Summary of computed bulk modulus, minimum optical phonon frequency, mean nearest-neighbour distance and transverse speed of sound for crystals of space group R3m that contain silicon

The following table contains the calculated bulk modulus, minimum optical phonon frequency, mean nearest-neighbour distance and transverse speed of sound for 16 crystals of space group R3m that contain silicon. All values were obtained with MACE-MPA-0 in MACE 0.3.16.

| crystal | bulk modulus (GPa) | min. optical phonon at Γ (cm⁻¹) | mean nearest-neighbour distance (Å) | transverse speed of sound (km/s) |
|---|---|---|---|---|
| TiSiC2 | 158.4 | 137 | 1.927 | 4.11 |
| Ni2MoSi3 | 172.7 | 114 | 2.341 | 2.86 |
| Co2PdRu2Si10 | 162.2 | 45 | 2.371 | 2.08 |
| Si9Ge | 84.4 | 69 | 2.369 | 4.28 |
| HfWSiC | 139.2 | 98 | 2.283 | 2.28 |
| Si9C5 | 145.2 | 63 | 1.935 | 4.78 |
| NbSi4C5 | 195.0 | 88 | 1.926 | 5.16 |
| ZrMoSiN | 95.4 | 106 | 2.289 | 2.32 |
| Ta2Nb2SiC3 | 236.8 | 72 | 2.265 | 3.09 |
| Co2NiRuSi8 | 172.2 | 68 | 2.330 | 2.82 |
| Li2CdSi2Sn | 46.3 | 57 | 2.632 | 2.37 |
| ZnSiSb2 | 45.5 | 43 | 2.608 | 1.69 |
| CoNi2Ru2Si10 | 161.1 | 45 | 2.354 | 2.20 |
| ZnSiN2 | 163.0 | 154 | 1.792 | 4.32 |
| TaVSiC | 176.1 | 100 | 2.223 | 2.33 |
| Si6SnPb | 60.5 | 62 | 2.461 | 2.36 |

Among these crystals, the minimum optical phonon frequency reached its maximum of 154 cm⁻¹ for ZnSiN2 and its minimum of 43 cm⁻¹ for ZnSiSb2. On the whole, the minimum optical phonon frequency and the mean nearest-neighbour distance moved in opposite directions: crystals whose minimum optical phonon frequency was higher mostly had a smaller mean nearest-neighbour distance. The trend was broken by Ni2MoSi3 and Si9C5: although the minimum optical phonon frequency was higher for Ni2MoSi3 (114 cm⁻¹) than for Si9C5 (63 cm⁻¹), the mean nearest-neighbour distance of Ni2MoSi3 was larger, at 2.341 Å against 1.935 Å. Averaged over the 3 crystals that contain ruthenium, the minimum optical phonon frequency was 53 cm⁻¹, whereas the average over the rest was 89 cm⁻¹. Although the minimum optical phonon frequency of Si9C5 (63 cm⁻¹) was close to that of Si6SnPb (62 cm⁻¹), the mean nearest-neighbour distance differed markedly, at 1.935 Å against 2.461 Å.